For 10 crystals that contain copper, the densities of states near the Fermi level given here were obtained from PBE calculations carried out with SIESTA 5.4.2. Before these calculations, all structures were relaxed with PBEsol. The column of mean atomic masses is taken from the formulas and does not come from the calculations.

| crystal | structure | DOS within 0.2 eV of the Fermi level (states/eV per atom) | mean atomic mass (u) |
|---|---|---|---|
| CuAu | P4/mmm | 0.281 | 130.26 |
| Al2Cu2Au3Pd2 | P3m1 | 0.336 | 109.42 |
| Al3CuPtIr | Pmmm | 0.334 | 88.63 |
| CuRh | P3m1 | 1.047 | 83.23 |
| Cu7Ir | P4/mmm | 0.442 | 79.63 |
| Al3CuPtRu | Pmmm | 0.348 | 73.44 |
| NiCu3 | Cu3Au type | 0.534 | 62.33 |
| Al3CuAg | P3m1 | 0.294 | 50.47 |
| CaCu2Si2 | I4/mmm | 0.298 | 44.67 |
| KVCuN2 | P-4m2 | 0.344 | 36.32 |

The density of states near the Fermi level ranges from 0.281 states/eV per atom for CuAu up to 1.047 states/eV per atom for CuRh. Across these entries, the density of states near the Fermi level does not follow the mean atomic mass in any recognizable way.